Below are calculated values for 6 films with (100) faces. The table gives the electron affinity and minimum direct gap, computed with PBE0@PBE in GPAW 26.7.0. These calculations start from structures relaxed with a different method, PBEsol.

```
crystal,crystal structure,film,electron affinity (eV),minimum direct gap (eV)
In2TeS(100),Pmn2_1,8.4 Å,3.97,2.365
Ga3SbAs2(100),Imm2,8.3 Å,3.35,2.316
SiGe(100),C2/m,"12.8 Å, H-capped",3.09,2.181
K2S3(100),Cmc2_1,14.3 Å,2.64,3.163
BaSrH2Cl2(100),–,"9 Å, Sr at the surface",0.85,5.979
Cs3I2Br(100),Cmmm,12.6 Å,0.84,5.045
```

Of all crystals in the table, In2TeS(100) has the largest electron affinity and Cs3I2Br(100) the smallest. Crystals with a larger minimum direct gap mostly have a smaller electron affinity. Compare In2TeS(100) with SiGe(100). The minimum direct gap is 2.365 eV for In2TeS(100) and 2.181 eV for SiGe(100). The electron affinity is 3.97 eV for In2TeS(100) and 3.09 eV for SiGe(100), so it is larger for the crystal with the larger minimum direct gap.